# Calculated band gap and lattice parameter a of crystals of space group I4/mcm that contain bromine

We calculated the band gap and lattice parameter a for 6 crystals of space group I4/mcm that contain bromine with PBEsol in GPAW 26.7.0. The results are given in the table.

```
crystal   band gap (eV)  a (Å)
Cs3MgBr5          3.844  9.499
Cs3ZnBr5          3.714  9.532
Cs3CdBr5          3.112  9.491
Cs3MnBr5          2.590  9.520
TlPbBr3           1.716  7.906
Cs3CoBr5          0.779  9.531
```

Knowing the band gap of a crystal in this set did not tell us much about its lattice parameter a.